# Calculated density and mean nearest-neighbour distance for crystals that contain scandium

This table reports the density and mean nearest-neighbour distance of 16 crystals that contain scandium, calculated with MACE-MPA-0 using MACE 0.3.16. No calculation is involved in the mean atomic mass, which follows from the composition given by the formula.

\begin{tabular}{lrrr}
\hline
crystal & density (g/cm³) & mean atomic mass (u) & mean nearest-neighbour distance (Å) \\
\hline
ScInO3 (Cc) & 5.642 & 41.6 & 2.11 \\
ScInTe2Se (P2/m) & 5.942 & 98.8 & 2.85 \\
Sc2AlAs3 (P-6m2) & 4.659 & 56.9 & 2.71 \\
Sc4AlInN6 (Cmmm) & 4.953 & 33.8 & 2.18 \\
Y2Sc4As3Te3 (P-1) & 5.478 & 80.4 & 2.80 \\
ScGa3In4N8 (Pm) & 6.022 & 51.6 & 2.03 \\
Sc2HfO5 (Cmc2\_1) & 5.272 & 43.5 & 2.05 \\
LiScS2 (R-3m) & 2.685 & 29.0 & 2.60 \\
Y2ScN3 (P-3m1) & 5.346 & 44.1 & 2.38 \\
Sc2ZnSiO6 (P-6m2) & 4.049 & 27.9 & 1.88 \\
ScAl4Ga2InO12 (Pm) & 4.548 & 30.0 & 1.87 \\
Sc2NbO5 (Cmc2\_1) & 4.062 & 32.9 & 2.03 \\
ScGe (Cmcm) & 5.075 & 58.8 & 2.70 \\
ScAlN2 (P-4m2) & 3.316 & 25.0 & 1.98 \\
LuScO3 (R3m) & 6.713 & 53.6 & 2.10 \\
YScSi2O7 (C2) & 3.638 & 27.5 & 1.74 \\
\hline
\end{tabular}

- Moving to entries with a higher mean atomic mass, one usually finds that the density is higher as well.
- Compared with ScInO3, Sc2AlAs3 has a higher mean atomic mass (56.9 u vs. 41.6 u) and still a lower density (4.659 g/cm³ vs. 5.642 g/cm³), contrary to the trend.
- The volume per atom explains why Sc2AlAs3 is less dense than ScInO3 even though its atoms are heavier. At 20.3 Å³ against 12.2 Å³, the larger room per atom in Sc2AlAs3 lowers its density below that of ScInO3.
- Likewise, Y2Sc4As3Te3 shows the higher mean atomic mass when compared with ScGa3In4N8 (80.4 u and 51.6 u, respectively), but its density is lower (5.478 g/cm³ against 6.022 g/cm³).
- For Y2Sc4As3Te3 the mean atomic mass is higher than for ScGa3In4N8, yet the density is lower. This follows from the volumes per atom, 24.4 Å³ for Y2Sc4As3Te3 and 14.2 Å³ for ScGa3In4N8: the extra room taken up by each atom of Y2Sc4As3Te3 outweighs its greater mass.